The following table summarizes calculated electron affinity, ionisation energy and band gap for 6 films with (100) faces that contain oxygen. The calculations employed PBE as implemented in CP2K 2026.2. The crystal structures entering these calculations had been optimized with PBEsol.

| crystal | crystal structure | film | electron affinity (eV) | ionisation energy (eV) | band gap (eV) |
|---|---|---|---|---|---|
| BaCO3(100) | C2/m | 13.5 Å | 1.3 | 5.32 | 3.98 |
| ZrGeO4(100) | I-4m2 | 3.8 Å | 4.4 | 7.71 | 3.27 |
| Na3VO4(100) | I-42m | 10.0 Å | 2.7 | 5.25 | 2.60 |
| LiGeBO4(100) | I-4 | 4.5 Å | 5.1 | 7.25 | 2.16 |
| RbAuO2(100) | Cmcm | 4.7 Å | 1.5 | 3.15 | 1.61 |
| GeSnO4(100) | Cmmm | 9.7 Å | 7.5 | 7.97 | 0.49 |

Crystals with a larger electron affinity tend to have a higher ionisation energy. This tendency is not without exceptions. Although Na3VO4(100) has the larger electron affinity (2.7 eV against 1.3 eV for BaCO3(100)), its ionisation energy of 5.25 eV is lower than that of BaCO3(100), 5.32 eV. Averaged over the 3 crystals that contain germanium, the electron affinity is 5.7 eV. The other crystals average 1.8 eV. Of all entries, GeSnO4(100) shows the largest electron affinity, 7.5 eV, whereas the electron affinity of BaCO3(100), 1.3 eV, is the smallest.